### Formation energy, elastic constant C44 and volume per atom of crystals that contain lanthanum, computed values

The table below lists the formation energy, elastic constant C44 and volume per atom of 17 crystals that contain lanthanum, all calculated with SevenNet-l3i5 in SevenNet 0.13.0.

```
crystal                     formation energy (eV/atom)  C44 (GPa)  volume per atom (Å³)
LaAlSe3 (P6_3/mmc)                               -1.31         33                 28.22
LaAuPb (P6_3mc)                                  -0.72         26                 27.80
LaAlSe3 (cubic perovskite)                       -1.16         32                 23.99
LaIrGe (I4_1md)                                  -0.87         14                 23.16
LaRu3Pb2 (P6/mmm)                                 0.19         34                 21.51
La2MnFeSi2 (P-4m2)                               -0.56         18                 19.83
LaAl2B (P6_222)                                  -0.23          9                 18.62
LaScO3 (P3m1)                                    -3.34         48                 14.24
KLaTa2O6 (P4/mmm)                                -2.78         41                 13.41
LaYSc2O6 (P3m1)                                  -3.38         57                 13.41
LiLaTa2O6 (P4/mmm)                               -2.71         19                 13.15
LaTi2BiO6 (P4/mmm)                               -2.61         19                 12.40
La2ScAlO6 (P4/mmm)                               -3.31         95                 12.30
La2AlRuO6 (P4/mmm)                               -2.62         46                 11.92
LiLaTi2O6 (P4/mmm)                               -3.01         67                 11.85
LaScTiAlO6 (R3)                                  -3.14         58                 11.66
LaGa3B4O12 (R32)                                 -2.37         47                 10.25
```

The elastic constant C44 is highest for La2ScAlO6, at 95 GPa, and lowest for LaAl2B, at 9 GPa. In general, a higher formation energy goes along with a lower elastic constant C44 in this set. The tendency does not hold for every pair. LaRu3Pb2 has the higher formation energy (0.19 eV/atom against -2.71 eV/atom for LiLaTa2O6), yet its elastic constant C44 of 34 GPa is higher than that of LiLaTa2O6, at 19 GPa. Similar formation energies, -3.34 eV/atom for LaScO3 and -3.31 eV/atom for La2ScAlO6, go here with distinctly different elastic constants C44, 48 GPa and 95 GPa. The 4 crystals that contain scandium have a mean elastic constant C44 of 64 GPa, while the remaining ones average 31 GPa.